Numerical experiment: density, Young's modulus and lattice parameter a of crystals of space group I-4 that contain selenium

r2SCAN calculations in VASP 6.6.1 supplied the density, Young's modulus and lattice parameter a of the 12 crystals of space group I-4 that contain selenium in the following table.

```
crystal      density (g/cm³)  Young's modulus (GPa)   a (Å)
Cd4TeSeS2                5.2                   42.9  6.1191
Al2CuAuSe4               5.7                   47.8  5.7314
In2CdSe4                 5.3                   39.8  5.9424
Ga2CuAgSe4               5.6                   63.8  5.7850
CaMgInAgSe4              4.3                   27.2  6.3158
Ga4Si2SeS                4.2                   98.9  5.6040
Al4SeC2S                 3.2                  178.8  5.0936
AlCdCuHgSe4              5.9                   57.0  5.8986
In4SeC2S                 5.8                  100.0  5.6411
AlCuHg2Se4               6.6                   55.8  5.9185
CdCuAgSiSe4              5.4                   53.9  5.8351
Ga4SeC2S                 5.2                  168.0  5.1548
```

- Al4SeC2S shows the highest Young's modulus in the table (178.8 GPa), CaMgInAgSe4 the lowest (27.2 GPa).
- Sorting the table by lattice parameter a shows the Young's modulus decreasing for the most part.
- The tendency fails for AlCdCuHgSe4 relative to Al2CuAuSe4: the lattice parameter a is larger for AlCdCuHgSe4 (5.8986 Å, as against 5.7314 Å), whereas the Young's modulus is higher (57.0 GPa, as against 47.8 GPa).
- Down the group the Young's modulus falls at each step: Al4SeC2S 178.8 GPa, Ga4SeC2S 168.0 GPa, In4SeC2S 100.0 GPa.